Transverse speed of sound, density, volume per atom and elastic constant C11 of crystals that contain selenium

For 13 crystals that contain selenium, the table gives transverse speed of sound, density, volume per atom and elastic constant C11. The values come from LDA calculations run in SIESTA.

| crystal | transverse speed of sound (km/s) | density (g/cm³) | volume per atom (Å³) | C11 (GPa) |
|---|---|---|---|---|
| HgCdSe2 (P4/mmm) | 1.93 | 8.761 | 22.315 | 124.31 |
| Pb2TeSe (R-3m) | 1.89 | 8.448 | 30.516 | 92.75 |
| Pb3Te2Se (P-3m1) | 1.89 | 8.445 | 31.321 | 91.96 |
| Hg3Te2Se (I-4m2) | 1.31 | 8.126 | 31.877 | 81.59 |
| Hg3SeS2 (P3m1) | 1.17 | 7.942 | 25.956 | 85.47 |
| InAgSe2 (R-3m) | 1.94 | 7.372 | 21.433 | 121.58 |
| CdSe (rock salt) | 2.26 | 7.241 | 21.945 | 155.05 |
| Cd2HgSeS2 (P3m1) | 1.51 | 6.206 | 25.354 | 90.34 |
| InAgSe2 (I-42d) | 1.53 | 5.849 | 27.017 | 74.59 |
| ZnCd3Se4 (P-43m) | 1.75 | 5.723 | 26.061 | 77.38 |
| Cd2SeS (P-4m2) | 1.75 | 5.420 | 25.724 | 93.10 |
| AlGaSe3 (R32) | 2.51 | 5.387 | 20.567 | 133.74 |
| MgCd2Se3 (P3m1) | 1.70 | 5.072 | 26.522 | 85.03 |

AlGaSe3 and Hg3SeS2 mark the two ends of the range in transverse speed of sound, with 2.51 km/s and 1.17 km/s. On the whole, elastic constant C11 follows transverse speed of sound: where the transverse speed of sound is higher, the elastic constant C11 tends to be higher.

Compare ZnCd3Se4 with Cd2HgSeS2. ZnCd3Se4 has the higher transverse speed of sound, 1.75 km/s against 1.51 km/s, and still its elastic constant C11 of 77.38 GPa is lower than the 90.34 GPa of Cd2HgSeS2. Likewise, InAgSe2 (I-42d) has a higher transverse speed of sound than Hg3SeS2, 1.53 km/s compared with 1.17 km/s, while its elastic constant C11 is lower, with 74.59 GPa for InAgSe2 (I-42d) and 85.47 GPa for Hg3SeS2. Split by whether they contain mercury, the crystals differ in mean transverse speed of sound: 1.48 km/s for those 4, 1.91 km/s for the others.